**Calculated Grüneisen parameter and product of resistivity and mean free path of crystals with the hcp structure**

The following table gives calculated values for the Grüneisen parameter and product of resistivity and mean free path of 8 crystals with the hcp structure. The calculations were carried out in Quantum ESPRESSO 7.5 with PBEsol.

| crystal | Grüneisen parameter at 300 K | resistivity × mean free path (×10⁻¹⁶ Ω m²) |
|---|---|---|
| Tc | 2.4 | 4.805 |
| Os | 2.1 | 5.519 |
| Re | 2.3 | 5.839 |
| Ag | 2.5 | 8.245 |
| Sc | 0.9 | 8.705 |
| Mg | 1.5 | 9.504 |
| Y | 0.7 | 9.844 |
| Zr | 0.9 | 12.486 |

The table suggests an inverse connection between Grüneisen parameter and product of resistivity and mean free path. Crystals with a larger Grüneisen parameter usually show a smaller product of resistivity and mean free path. The tendency does not hold for every pair. Compare Ag and Os: Ag has the larger Grüneisen parameter (2.5 against 2.1), while its product of resistivity and mean free path is larger (8.245 ×10⁻¹⁶ Ω m² against 5.519 ×10⁻¹⁶ Ω m²). The Grüneisen parameter ranges from 0.7 for Y to 2.5 for Ag.